Calculations with r2SCAN in VASP supplied the mean nearest-neighbour distances shown for the 16 crystals of space group Cm in this table. The mean atomic mass in the table is not a calculated result but follows directly from the chemical formula.

| crystal | mean atomic mass (u) | mean nearest-neighbour distance (Å) |
|---|---|---|
| AlBPN | 21 | 1.7946 |
| TaNbW2S2O6 | 67 | 2.0541 |
| SiGe2C | 46 | 2.0657 |
| Si9C | 26 | 2.1785 |
| Ta2Nb2WMoC3N3 | 75 | 2.1853 |
| Hf7TiC5 | 104 | 2.2204 |
| Zr2HfMoN4 | 64 | 2.2414 |
| Ga3BSbAs3 | 71 | 2.3103 |
| Si7Ge | 34 | 2.3551 |
| SiGeSn | 73 | 2.4680 |
| Ga6Sb5As | 92 | 2.5895 |
| In6SbAs2P3 | 88 | 2.5946 |
| TaWSi3Ge | 87 | 2.6372 |
| Si2GeSn5 | 90 | 2.6379 |
| Nb3Te5Se | 111 | 2.7200 |
| MgZnCd3Te5 | 106 | 2.7500 |

On the whole, the mean atomic mass follows the mean nearest-neighbour distance. Where the mean nearest-neighbour distance is larger, the mean atomic mass is usually higher too. Not every pair follows it, however. For Si7Ge the mean nearest-neighbour distance is 2.3551 Å and for Ta2Nb2WMoC3N3 it is 2.1853 Å, so Si7Ge has the larger mean nearest-neighbour distance, but its mean atomic mass of 34 u is lower than the 75 u found for Ta2Nb2WMoC3N3.